Table of maximum zone-centre phonon frequency without LO shift and mean nearest-neighbour distance for crystals of four elements

The maximum zone-centre phonon frequency without LO shift and mean nearest-neighbour distance in the following table are calculated values. They were obtained with MACE-MPA-0 in MACE 0.3.16 for 18 crystals of four elements.

| crystal | structure | max. phonon at Γ, no LO shift (cm⁻¹) | mean nearest-neighbour distance (Å) |
|---|---|---|---|
| Al4AsP2N | R3m | 661 | 2.2191 |
| BaAlGaTe4 | I222 | 297 | 2.8030 |
| SrEuAl6Ru4 | P6/mmm | 325 | 2.6587 |
| CuGe3TeSe3 | P4/mmm | 123 | 2.7752 |
| HfTi2Ge3O9 | P4/mmm | 794 | 2.0685 |
| Sc2AlGaP4 | P3m1 | 389 | 2.4399 |
| La2ScAlO6 | P2_1/c | 663 | 2.0494 |
| Cd2SiH2O5 | Imm2 | 3633 | 1.5162 |
| SrHfCO | P3m1 | 458 | 2.1542 |
| Sr2LaNbO6 | Pmm2 | 711 | 2.1122 |
| Sr2HfSnO6 | Fm-3m | 789 | 2.2284 |
| AuSn2BiO6 | Pmm2 | 675 | 2.0880 |
| TiTaNbCo9 | P4mm | 272 | 2.5595 |
| AlGaFe4B4 | Cmmm | 879 | 1.9884 |
| MgAlInO4 | R3m | 670 | 1.9602 |
| Sr2RuPbO6 | I4/m | 470 | 2.1416 |
| Ni4CuAuSn2 | R-3m | 188 | 2.5655 |
| Ti3Co3Si2Ge | P-62m | 409 | 2.4201 |

With 3633 cm⁻¹, the maximum zone-centre phonon frequency without LO shift of Cd2SiH2O5 is the highest in this table. The maximum zone-centre phonon frequency without LO shift of CuGe3TeSe3, 123 cm⁻¹, is the lowest. If you compare the maximum zone-centre phonon frequency without LO shift and the mean nearest-neighbour distance column, you will see that a higher maximum zone-centre phonon frequency without LO shift mostly goes with a smaller mean nearest-neighbour distance. Not every pair fits. Take Sr2HfSnO6 (maximum zone-centre phonon frequency without LO shift 789 cm⁻¹, mean nearest-neighbour distance 2.2284 Å) and La2ScAlO6 (maximum zone-centre phonon frequency without LO shift 663 cm⁻¹, mean nearest-neighbour distance 2.0494 Å): Sr2HfSnO6 has the higher maximum zone-centre phonon frequency without LO shift, yet its mean nearest-neighbour distance is larger.